For 13 crystals of four elements I computed the densities of states near the Fermi level with PW91 in GPAW, and the results are collected in the table below. Before these calculations, all structures had been relaxed with PBE. The mean atomic mass column comes straight from the chemical formula rather than from the calculations.

| crystal | structure | DOS within 0.2 eV of the Fermi level (states/eV per atom) | mean atomic mass (u) |
|---|---|---|---|
| Ga3InSbP3 | Pmm2 | 0.02 | 67 |
| Ga4AsPN2 | P3m1 | 0.07 | 52 |
| Ga3InSbN3 | Pmm2 | 0.13 | 61 |
| Ca2InAuO4 | P4/mmm | 0.15 | 57 |
| Pt3RuSi3Ge | Pm | 0.22 | 105 |
| Ni2Pt2Si3Ge | Pm | 0.26 | 83 |
| Li4GaAu2Pb | R3m | 0.29 | 87 |
| TiAlBi2O6 | P4/mmm | 0.29 | 59 |
| Sc2PBr2Cl | Pmmm | 0.34 | 53 |
| CoNiSiGe | P2_1/m | 0.42 | 55 |
| BaZnPdAs2 | C2/m | 0.46 | 92 |
| YHfCoNi | Pmc2_1 | 0.77 | 96 |
| YScCoNi | Pmc2_1 | 0.87 | 63 |

In this table the density of states near the Fermi level and the mean atomic mass show no clear relation to each other. The density of states near the Fermi level spans from 0.02 states/eV per atom for Ga3InSbP3 up to 0.87 states/eV per atom for YScCoNi. For the 3 crystals that contain cobalt, the mean density of states near the Fermi level is 0.69 states/eV per atom. The rest of the table averages 0.22 states/eV per atom. Whether all of these crystals can actually be made is not something these calculations can answer, and some have so far existed only on paper.